This file covers 18 crystals of space group Imm2 that contain sulfur. Their density and volume per atom are results of calculations with PBEsol in VASP, not measured values. The mean atomic mass is determined by the formula and is therefore independent of the method used.

```
crystal,density (g/cm³),mean atomic mass (u),volume per atom (Å³)
Cd2HgTe2S,6.36,118.78,31.04
Ba5In4Te4S7,5.08,94.04,30.75
GeBi2Te2S2,6.63,115.70,28.96
Hg5TeSeS3,7.77,130.57,27.90
Cd5TeSe2S2,5.44,91.17,27.83
In2Sb2Te4SeS,6.55,109.46,27.76
Sn5Te2Se2S,6.22,103.88,27.71
SnPb2TeS2,7.25,120.80,27.66
Hg5SeS4,7.68,121.02,26.18
SnPb2SeS2,7.22,112.70,25.92
In4Cu4Se7S,5.69,81.15,23.70
LaSc3S6,3.58,46.61,21.63
Zn2SnSeS2,5.67,65.43,19.15
Zn2BeSeS2,4.26,47.14,18.37
Cu2GeS3,4.56,49.32,17.97
Nb2GeS,7.46,72.63,16.17
V2SeS,6.36,53.23,13.89
Ti2SO,4.92,35.95,12.13
```

Crystals with a higher mean atomic mass tend to have a larger volume per atom as well, although the relation is not strict. The tendency does not hold for Hg5SeS4 and Ba5In4Te4S7. Although the mean atomic mass of Hg5SeS4 is higher (121.02 u compared with 94.04 u), its volume per atom, 26.18 Å³, is smaller than that of Ba5In4Te4S7, 30.75 Å³. SnPb2SeS2 and Cd5TeSe2S2 also do not follow the tendency. The mean atomic mass of SnPb2SeS2 is 112.70 u and that of Cd5TeSe2S2 is 91.17 u, so SnPb2SeS2 has the higher mean atomic mass. Its volume per atom, however, is 25.92 Å³, which is smaller than the 27.83 Å³ of Cd5TeSe2S2. Separating the 8 crystals that contain tellurium from the others gives mean values of the volume per atom of 28.70 Å³ and 19.51 Å³, respectively. The volume per atom ranges from 12.13 Å³ for Ti2SO to 31.04 Å³ for Cd2HgTe2S.